## Calculated band gap, lattice parameter a and density for crystals of space group P3m1 that contain tellurium

We ran HSE06 calculations in the unnamed code for 6 crystals of space group P3m1 that contain tellurium, and the table gives their band gap, lattice parameter a and density.

| crystal | band gap (eV) | a (Å) | density (g/cm³) |
|---|---|---|---|
| HgCdTe2 | 0.6 | 4.638 | 6.669 |
| MgHgTe2 | 1.0 | 4.613 | 5.763 |
| Mg2CdHgTe4 | 1.3 | 4.611 | 5.234 |
| HgZnTe2 | 0.8 | 4.482 | 6.734 |
| PdTeSe | 0.0 | 3.916 | 7.905 |
| PtTeSe | 0.0 | 3.891 | 9.584 |

For the lattice parameter a, the two ends of the table are PtTeSe at 3.891 Å and HgCdTe2 at 4.638 Å. In most pairs, the crystal with the higher density has the smaller lattice parameter a. An exception appears with HgCdTe2 (density 6.669 g/cm³, lattice parameter a 4.638 Å) and Mg2CdHgTe4 (density 5.234 g/cm³, lattice parameter a 4.611 Å): the crystal with the higher density, HgCdTe2, has the larger lattice parameter a.